The table below collects the mean nearest-neighbour distance, density and density of states near the Fermi level of 10 crystals that contain titanium, all of which were calculated with LDA in VASP 6.6.1.

```
crystal	mean nearest-neighbour distance (Å)	density (g/cm³)	DOS within 0.2 eV of the Fermi level (states/eV per atom)
Ti2TaAg3 (P4/mmm)	2.748	10.4	0.999
ZrTi3Ge2 (I4mm)	2.650	6.4	0.875
TiCu (WC type)	2.607	7.0	0.985
ZrTiTa2Si2 (Amm2)	2.588	9.5	0.872
Ti4Si3Ge (R3)	2.564	4.9	0.716
Ti2GaN (P6_3/mmc)	2.219	6.0	0.400
HfTiCN (R3m)	2.171	9.9	0.293
TiPb2BiO6 (Fm-3m)	2.140	9.3	0.199
TiAlC2 (P4/mmm)	2.125	4.3	0.517
TiMoN (I4_1md)	2.033	7.6	0.765
```

There is a general tendency for the density of states near the Fermi level to increase along with the mean nearest-neighbour distance: a larger mean nearest-neighbour distance usually goes together with a higher density of states near the Fermi level. The comparison between Ti2GaN and TiMoN does not fit this picture. The mean nearest-neighbour distance of Ti2GaN is 2.219 Å, larger than the 2.033 Å of TiMoN, but the density of states near the Fermi level of Ti2GaN is lower, at 0.400 states/eV per atom compared with 0.765 states/eV per atom. Within this set, Ti2TaAg3 has the largest mean nearest-neighbour distance, at 2.748 Å, whereas TiMoN has the smallest mean nearest-neighbour distance, at 2.033 Å.

With LDA, the calculated volumes generally fall short of measured ones by a small margin, so that the densities are somewhat overestimated.